Using r2SCAN in VASP, we calculated the maximum zone-centre phonon frequency without LO shift and minimum optical phonon frequency of 14 crystals of four elements, and the results are collected in the table below. The mean atomic mass needs no calculation of this kind, as it follows from the formula alone.

| crystal | max. phonon at Γ, no LO shift (cm⁻¹) | min. optical phonon at Γ (cm⁻¹) | mean atomic mass (u) |
|---|---|---|---|
| YAl2GaN4 (P3m1) | 812.59 | 61.4 | 33.6 |
| MgGaInO4 (R3m) | 672.48 | 101.3 | 39.0 |
| ScGaIn2N4 (P3m1) | 669.50 | 69.6 | 50.0 |
| InBAsP (Pmm2) | 614.03 | 92.3 | 57.9 |
| CdCu2SnS4 (I-42m) | 345.96 | 59.3 | 60.8 |
| Ba2MnWO6 (Fm-3m) | 805.89 | 89.8 | 60.9 |
| TaPbAsO6 (P312) | 764.00 | 56.5 | 62.1 |
| GaSb5As2N4 (P31m) | 578.52 | 42.9 | 73.7 |
| Al2Ga2Sb3P (Pm) | 400.65 | 47.5 | 73.7 |
| In4SbAsP2 (P-4m2) | 309.36 | 42.4 | 89.7 |
| In3SbAsP (Imm2) | 288.67 | 41.2 | 95.4 |
| PtGeTeS (R3m) | 221.39 | 80.3 | 106.8 |
| Cs4CdAsP (R3m) | 328.67 | 27.7 | 107.1 |
| CdPbTeSe (R3m) | 133.37 | 46.3 | 131.5 |

A higher maximum zone-centre phonon frequency without LO shift tends to go with a lower mean atomic mass in this table. One pair that breaks the pattern is Ba2MnWO6 and ScGaIn2N4. Although Ba2MnWO6 has a higher maximum zone-centre phonon frequency without LO shift (805.89 cm⁻¹, compared with 669.50 cm⁻¹ for ScGaIn2N4), its mean atomic mass is higher (60.9 u, compared with 50.0 u). For maximum zone-centre phonon frequency without LO shift, YAl2GaN4 sits at the upper end of the table with 812.59 cm⁻¹ and CdPbTeSe at the lower end with 133.37 cm⁻¹.